### Table of density of states near the Fermi level, change in volume per atom and distance to the site's neighbours for point defects in crystals that contain iridium

The following table gives density of states near the Fermi level, change in volume per atom and distance to the site's neighbours for 8 point defects in crystals that contain iridium, as calculated by the unnamed code at the HSE06 level.

```
crystal    crystal structure                      defect  DOS within 0.4 eV of the Fermi level (states/eV per atom)  change in volume (%)  mean distance to neighbours (Å)
VIr                   P4/mmm  Mo-doped, cell of 32 atoms                                                       0.67                   0.7                             2.67
Ir5Sn7                  I4mm  Bi-doped, cell of 36 atoms                                                       0.24                   0.6                             2.75
La8Pt5Ir                 I-4                    12.5% Hf                                                       0.59                  −2.8                             2.77
Ir                       fcc  Hf-doped, cell of 27 atoms                                                       0.66                   1.3                             2.71
BaIn9Ir2              P6/mmm  Zn-doped, cell of 24 atoms                                                       0.18                  −1.0                             3.04
TiIr3             Cu3Au type  Hf-doped, cell of 32 atoms                                                       0.53                   1.0                             2.76
LaGa2PtIr               Cmme  Sn-doped, cell of 30 atoms                                                       0.43                   1.3                             2.61
VIr3              Cu3Au type  Nb-doped, cell of 32 atoms                                                       0.34                   1.0                             2.72
```

Distance to the site's neighbours is almost equal for La8Pt5Ir with 12.5% Hf (2.77 Å) and Hf-doped TiIr3 (2.76 Å), whereas change in volume per atom is −2.8 % and 1.0 % respectively. Crystals with a larger distance to the site's neighbours tend to have a smaller change in volume per atom. One exception: distance to the site's neighbours is 2.76 Å for Hf-doped TiIr3 and 2.67 Å for Mo-doped VIr, while change in volume per atom is 1.0 % for Hf-doped TiIr3 and 0.7 % for Mo-doped VIr, so the change in volume per atom of Hf-doped TiIr3 is larger despite its larger distance to the site's neighbours.